**Band gap and volume per atom for a set of crystals of space group P6_3/mmc that contain arsenic**

Listed here are 9 crystals of space group P6_3/mmc that contain arsenic together with their band gap and volume per atom. The calculations used PBE as implemented in the unnamed plane-wave code.

| crystal | band gap (eV) | volume per atom (Å³) |
|---|---|---|
| Rb3As | 0.000 | 44.92 |
| LaAs | 0.188 | 36.19 |
| SrAuAs | 0.000 | 25.39 |
| Sr4Au3PtAs4 | 0.000 | 25.15 |
| Sr4AuPt3As4 | 0.000 | 24.55 |
| SrPtAs | 0.000 | 24.23 |
| Ba3BAsO3 | 1.541 | 23.40 |
| Sr3BAsO3 | 1.909 | 20.03 |
| Ca3BAsO3 | 2.223 | 17.24 |

Crystals with a larger volume per atom mostly have a smaller band gap. The trend does not hold for LaAs and Sr4AuPt3As4. Although the volume per atom of LaAs is larger (36.19 Å³ versus 24.55 Å³), its band gap is larger (0.188 eV versus 0.000 eV).

Measured band gaps are usually larger than those from PBE. Such calculations leave open whether all of these crystals can be made, since some exist only on paper.